### Results for crystals that contain gallium: effective hole mass and volume per atom

The following table covers 11 crystals that contain gallium. It shows their calculated effective hole mass and volume per atom, obtained with LDA in Quantum ESPRESSO.

```
crystal,structure,hole mass (mₑ),volume per atom (Å³)
Ga2AsP,P-4m2,0.1,20.8
AlGa3P4,R3m,0.2,19.7
GaBSbP,P3m1,0.2,18.5
GaAlP2,P-4m2,0.3,19.8
ZnAlGaSe4,I-4,0.3,22.7
ScGaInN3,C2/m,0.5,10.9
GaIn2N3,P-3m1,0.6,11.2
Al2GaN3,I-4m2,0.6,10.5
ScGaN2,R-3m,0.7,10.0
GaInO3,P6_3/mmc,1.6,11.2
AlGaIn2O6,R3,1.9,10.5
```

The largest volume per atom in this set belongs to ZnAlGaSe4, and the smallest volume per atom belongs to ScGaN2. Their values are 22.7 Å³ and 10.0 Å³. The volume per atom and the effective hole mass tend to move in opposite directions. A crystal with a larger volume per atom usually has a smaller effective hole mass. The tendency does not hold everywhere. Take GaInO3 and Al2GaN3. The volume per atom of GaInO3 is 11.2 Å³ and that of Al2GaN3 is 10.5 Å³, so GaInO3 has the larger volume per atom. Even so, the effective hole mass of GaInO3 is larger than that of Al2GaN3, 1.6 mₑ compared with 0.6 mₑ. The 4 crystals that contain phosphorus have a mean volume per atom of 19.7 Å³. For the rest, the mean is 12.4 Å³.